### Computed Sommerfeld coefficient, maximum lasting d-shell moment and maximum instantaneous d-shell moment across crystals that contain molybdenum

Here are calculated values for 11 crystals that contain molybdenum, covering Sommerfeld coefficient, maximum lasting d-shell moment and maximum instantaneous d-shell moment, obtained with PBEsol+DMFT using w2dynamics. These calculations start from structures that had already been relaxed with r2SCAN+rVV10. The calculations assume a paramagnet at 600 K. Unlike the other columns, the mean atomic mass is simply worked out from the formula.

```
crystal      structure  Sommerfeld coefficient γ (mJ/(K²·mol of atoms))  max. lasting moment of a d shell (μB)  mean atomic mass (u)  max. instantaneous moment of a d shell (μB)
Pt2MoTe3Se3       P3m1                                              1.9                                  1.002                122.87                                          2.1
MoSnTe4          P-6m2                                              0.8                                  0.063                120.84                                          1.8
MoTe2        CdI2 type                                              1.0                                  0.136                117.05                                          1.8
TiMoTe4          P-6m2                                              0.9                                  0.100                109.04                                          1.8
Mo2Te2SeS         P3m1                                              0.3                                  0.092                 93.02                                          1.8
MoSe2        CdI2 type                                              0.8                                  0.126                 84.63                                          1.8
ZrMoTe2S2        P-6m2                                              1.7                                  0.086                 84.42                                          1.7
TiMoTe2S2        P-6m2                                              1.9                                  0.214                 77.19                                          1.8
TiMoTe2S2         P3m1                                              1.2                                  0.174                 77.19                                          1.8
TiMoSe2S2         P3m1                                              0.4                                  0.056                 60.98                                          1.8
MoSnS4            P2/m                                              1.2                                  0.441                 57.15                                          1.9
```

There is a general tendency for the Sommerfeld coefficient to be larger where the maximum lasting d-shell moment is larger, with some exceptions. The trend breaks for MoTe2 relative to ZrMoTe2S2, where a larger maximum lasting d-shell moment (0.136 μB rather than 0.086 μB) comes with a Sommerfeld coefficient that is smaller, namely 1.0 mJ/(K²·mol of atoms) rather than 1.7 mJ/(K²·mol of atoms).